Electron affinity and ionisation energy across films with (0001) faces

Here we report the electron affinity and ionisation energy for 8 films with (0001) faces, all calculated with TPSS using VASP. We take the crystal structures from relaxations carried out with PBEsol.

```
crystal       crystal structure                               film  electron affinity (eV)  ionisation energy (eV)
Si3F(0001)                    –   10 Å, H-capped, F at the surface                    5.67                    6.42
AlCoO3(0001)                R-3                              4.3 Å                    2.60                    4.01
Si3N4(0001)              P6_3/m                              7.3 Å                    3.71                    5.77
Si3H(0001)                    –   10 Å, H-capped, H at the surface                    3.74                    4.69
Si3Cl(0001)                   –  10 Å, H-capped, Cl at the surface                    4.76                    5.56
SiO2(0001)               P3_221                              7.3 Å                    4.68                    8.55
SiSn(0001)             P6_3/mmc                    6.9 Å, H-capped                    3.94                    4.75
Si3Br(0001)                   –  10 Å, H-capped, Br at the surface                    4.43                    5.18
```

SiO2(0001) has the highest ionisation energy in the table, at 8.55 eV, and AlCoO3(0001) has the lowest, at 4.01 eV. The ionisation energy and the electron affinity tend to rise together: a higher ionisation energy usually comes with a larger electron affinity. Si3N4(0001) and SiSn(0001) run against this tendency: Si3N4(0001) has the higher ionisation energy (5.77 eV against 4.75 eV), yet its electron affinity is smaller (3.71 eV against 3.94 eV).